Listed below are 10 sheets that contain tin with their ionisation energy, band gap and electron affinity. All values were calculated with optB86b-vdW, using VASP. Geometries come from an earlier relaxation with PBE+D3(BJ).

```json
[
  {"crystal": "SnS2", "form": "4 layers", "ionisation energy (eV)": 6.750, "band gap (eV)": 1.4, "electron affinity (eV)": 5.399},
  {"crystal": "GeSnSe4", "form": "2 layers", "ionisation energy (eV)": 5.863, "band gap (eV)": 0.0, "electron affinity (eV)": 5.748},
  {"crystal": "GeSn3Se8", "form": "2 layers", "ionisation energy (eV)": 5.981, "band gap (eV)": 0.3, "electron affinity (eV)": 5.727},
  {"crystal": "SnPbO2", "form": "4 layers", "ionisation energy (eV)": 4.921, "band gap (eV)": 0.8, "electron affinity (eV)": 4.074},
  {"crystal": "PtSnSe2S2", "form": "single layer", "ionisation energy (eV)": 6.079, "band gap (eV)": 1.2, "electron affinity (eV)": 4.893},
  {"crystal": "SnSeS", "form": "3 layers", "ionisation energy (eV)": 6.213, "band gap (eV)": 0.7, "electron affinity (eV)": 5.465},
  {"crystal": "SnO", "form": "3 layers", "ionisation energy (eV)": 4.467, "band gap (eV)": 0.5, "electron affinity (eV)": 3.938},
  {"crystal": "ZrSnS4", "form": "2 layers", "ionisation energy (eV)": 6.673, "band gap (eV)": 0.2, "electron affinity (eV)": 6.497},
  {"crystal": "BaSnF4", "form": "2 layers", "ionisation energy (eV)": 5.740, "band gap (eV)": 3.4, "electron affinity (eV)": 2.321},
  {"crystal": "PtSnS4", "form": "single layer", "ionisation energy (eV)": 6.218, "band gap (eV)": 1.2, "electron affinity (eV)": 5.022}
]
```

- A larger electron affinity tends to go with a smaller band gap, though not in every case.
- SnS2 and SnO are an exception. The electron affinity of SnS2, 5.399 eV, exceeds that of SnO, 3.938 eV, yet the band gap of SnS2 is larger: 1.4 eV against 0.5 eV.
- The band gap ranges from 0.0 eV for GeSnSe4 to 3.4 eV for BaSnF4.